Calculated substitution energy and maximum gap near the Fermi level for silicon-doped crystals

For 8 silicon-doped crystals I give here the substitution energy and maximum gap near the Fermi level. The values come from my own calculations with PBEsol, run in VASP 6.6.1.

| crystal | crystal structure | defect | substitution energy (eV) | max. gap near the Fermi level (eV) |
|---|---|---|---|---|
| Al5InN6 | P3m1 | Si-doped, cell of 48 atoms | 5.4 | 0.4 |
| ScAlO3 | R32 | Si-doped, cell of 40 atoms | 3.2 | 4.2 |
| Al2GaP3 | Imm2 | Si-doped, cell of 30 atoms | 2.3 | 1.2 |
| TiO2 | P4_2/mnm | Si-doped, cell of 24 atoms | 1.5 | 1.8 |
| Ga3AlAs4 | Pm | Si-doped, cell of 32 atoms | 1.3 | 0.6 |
| GaP | wurtzite | Si-doped, −0.75% biaxial strain in the (0001) plane, cell of 36 atoms | 1.3 | 1.1 |
| Al2B3P5 | Cm | Si-doped, cell of 30 atoms | 0.5 | 0.4 |
| YNbGe2O8 | I-4 | Si-doped, cell of 24 atoms | −2.9 | 2.7 |

I find the highest substitution energy for Si-doped Al5InN6 and the lowest for Si-doped YNbGe2O8, at 5.4 eV and −2.9 eV respectively. The substitution energy does not follow the maximum gap near the Fermi level in any clear way here.